Density of states near the Fermi level, degree of spin polarisation near the Fermi level and mean nearest-neighbour distance across crystals of space group I4/mmm that contain oxygen

This entry covers 7 crystals of space group I4/mmm that contain oxygen. Their density of states near the Fermi level, degree of spin polarisation near the Fermi level and mean nearest-neighbour distance come from PBEsol calculations run in VASP 6.6.1.

```
crystal       DOS within 0.2 eV of the Fermi level (states/eV per atom)  degree of spin polarisation (%)  mean nearest-neighbour distance (Å)
Pr2ZnO4                                                           1.853                             98.2                               2.1754
Ce2AsO2                                                           1.713                             94.7                               2.4823
Pr2NiO4                                                           1.984                             94.6                               2.1345
Ce2CuO4                                                           1.330                             80.9                               2.1703
Ba2Fe2Se2OF2                                                      0.411                             54.0                               2.4329
Gd2BiO2                                                           0.139                             10.1                               2.5032
Gd2AsO2                                                           0.174                              2.7                               2.4508
```

Crystals with a larger mean nearest-neighbour distance mostly have a lower density of states near the Fermi level. It does not hold for Ce2AsO2 and Ba2Fe2Se2OF2. Here the crystal with the larger mean nearest-neighbour distance, Ce2AsO2 (2.4823 Å against 2.4329 Å), is also the one whose density of states near the Fermi level is higher (1.713 states/eV per atom against 0.411 states/eV per atom). Gd2BiO2 has the largest mean nearest-neighbour distance in the table, at 2.5032 Å, and Pr2NiO4 the smallest, at 2.1345 Å.